**Change in volume per atom, distance to the site's neighbours, substitution energy and density of states near the Fermi level of gallium-doped crystals that contain aluminium**

Below are change in volume per atom, distance to the site's neighbours, substitution energy and density of states near the Fermi level for 10 gallium-doped crystals that contain aluminium. These are calculated values, obtained with r2SCAN in the unnamed plane-wave code.

| crystal | crystal structure | defect | change in volume (%) | mean distance to neighbours (Å) | substitution energy (eV) | DOS within 0.4 eV of the Fermi level (states/eV per atom) |
|---|---|---|---|---|---|---|
| Ti2AlN | P6_3/mmc | Ga-doped, cell of 32 atoms | -0.155 | 2.894 | -0.1 | 0.43 |
| Mn3Al10 | P6_3/mmc | Ga-doped, cell of 26 atoms | 0.046 | 2.836 | 0.3 | 0.39 |
| Al5Mo | R-3c | Ga-doped, cell of 48 atoms | 0.025 | 2.788 | 0.4 | 0.24 |
| Al3Ru2 | I4/mmm | Ga-doped, cell of 45 atoms | 0.027 | 2.774 | 0.6 | 0.28 |
| MnAl12 | Im-3 | Ga-doped, cell of 26 atoms | -0.035 | 2.771 | 0.1 | 0.28 |
| Al2Mo | Cmmm | Ga-doped, cell of 54 atoms | 0.061 | 2.761 | 0.3 | 0.61 |
| AlPt | P2_13 | Ga-doped, cell of 32 atoms | 0.934 | 2.732 | 2.5 | 0.19 |
| MnAl | P4/mmm | Ga-doped, cell of 32 atoms | 0.067 | 2.666 | 0.2 | 0.52 |
| Al5Ni3 | C2/m | Ga-doped, cell of 32 atoms | 0.004 | 2.645 | 0.3 | 0.38 |
| AlPd | P2_13 | Ga-doped, cell of 32 atoms | 0.122 | 2.618 | 0.6 | 0.26 |

The substitution energy ranges from -0.1 eV for Ga-doped Ti2AlN to 2.5 eV for Ga-doped AlPt. A higher substitution energy tends to go with a lower density of states near the Fermi level. This is a tendency, not a strict rule. The tendency does not hold for Ga-doped Al2Mo and Ga-doped MnAl12. Here Ga-doped Al2Mo has the higher substitution energy, 0.3 eV against 0.1 eV, but a higher density of states near the Fermi level, 0.61 states/eV per atom against 0.28 states/eV per atom. Each defect is neutral. Its energy assumes that atoms are exchanged with the pure elements.